**Calculated maximum atomic spin moment and gap between filled and empty levels of point defects in crystals that contain strontium**

SIESTA calculations with LDA give the maximum atomic spin moment and gap between filled and empty levels listed here for 6 point defects in crystals that contain strontium. Before these calculations, each structure was relaxed with PBE.

| crystal | crystal structure | defect | max. spin moment of an atom (μB) | gap between filled and empty levels (eV) |
|---|---|---|---|---|
| BaSrTi2O6 | I4mm | 4.17% As | 0.6 | 0.3 |
| BaSr2MgGe2O8 | P-3m1 | N-doped, cell of 28 atoms | 0.7 | 0.0 |
| SrHfO3 | cubic perovskite | O interstitial, cell of 41 atoms | 1.0 | 0.4 |
| SrI2 | Pnma | Te-doped, cell of 24 atoms | 0.8 | 0.2 |
| BaSrSb4O12 | P2/m | Sb vacancy (site 2 of 2), cell of 35 atoms | 0.8 | 0.1 |
| Sr2LiCoN2 | P4_2/mnm | Li-on-Co antisite, cell of 24 atoms | 1.5 | 0.2 |

In this table the gap between filled and empty levels and the maximum atomic spin moment show no clear relation. Split by whether they contain barium, the crystals give mean gap between filled and empty levels values of 0.1 eV (3 crystals) and 0.3 eV (the rest).